### Calculated effective hole mass and band gap of crystals of space group Cm

Collected here are the effective hole mass and band gap of 10 crystals of space group Cm. None of the values is taken from experiment, since each was obtained in a PBE+D3(BJ) calculation with GPAW.

```
crystal,hole mass (mₑ),band gap (eV)
W2Mo2Te3S5,1.22,0.958
Mo3Te2S4,0.91,0.535
Mo2Se3S,0.85,0.713
W2MoTeS5,0.82,0.829
Hf5Se4S6,0.55,0.458
In3SbSe4S2,0.54,0.447
PtSn2SeS5,0.47,0.819
Al3In3Se4S2,0.36,1.119
ZnSnO2,0.35,1.203
Zr2Hf2Se3S5,0.33,0.420
```

Within the table, ZnSnO2 has the largest band gap, at 1.203 eV, while Zr2Hf2Se3S5 has the smallest, at 0.420 eV. Comparing the band gap with the effective hole mass, we find no consistent pattern in these data.